**Computed volume per atom and density of crystals that contain tellurium**

The volume per atom and density in the following table were computed in VASP with N12, for 11 crystals that contain tellurium. The mean atomic mass column does not come from the calculations but from the chemical formula.

```
crystal      structure  volume per atom (Å³)  mean atomic mass (u)  density (g/cm³)
BaPdTe          I4_1md                28.599                 123.8            7.187
Bi3As5Te6           Pm                29.264                 126.2            7.162
SrPdTe          I4_1md                26.425                 107.2            6.737
CaPdTe          I4_1md                24.334                  91.4            6.235
In3AuP2Te2       P-4m2                28.743                 107.3            6.200
BeTe         NiAs type                18.574                  68.3            6.107
CdCu2SnTe4       I-42m                29.866                 108.6            6.037
TiCdCu2Te4       I-42m                28.471                  99.7            5.816
CdAg2SnTe3S         Cc                30.798                 107.7            5.808
ZnTe          wurtzite                28.238                  96.5            5.674
LiIn3P2Te2       P-4m2                28.349                  83.6            4.895
```

As a rule, a higher mean atomic mass goes with a larger volume per atom in this table, with some exceptions. Compare BaPdTe and CdAg2SnTe3S: the mean atomic mass is higher for BaPdTe (123.8 u, against 107.7 u), but the volume per atom is smaller (28.599 Å³, against 30.798 Å³). SrPdTe and LiIn3P2Te2 go against the tendency as well: SrPdTe has the higher mean atomic mass (107.2 u against 83.6 u), yet its volume per atom of 26.425 Å³ is smaller than the 28.349 Å³ of LiIn3P2Te2. The volume per atom rises steadily along the series CaPdTe 24.334 Å³, SrPdTe 26.425 Å³, BaPdTe 28.599 Å³, in which one element descends its group of the periodic table. The volume per atom ranges from 18.574 Å³ for BeTe to 30.798 Å³ for CdAg2SnTe3S. Calculations of this kind don't show whether all of these crystals can be made, and some of them exist only on paper.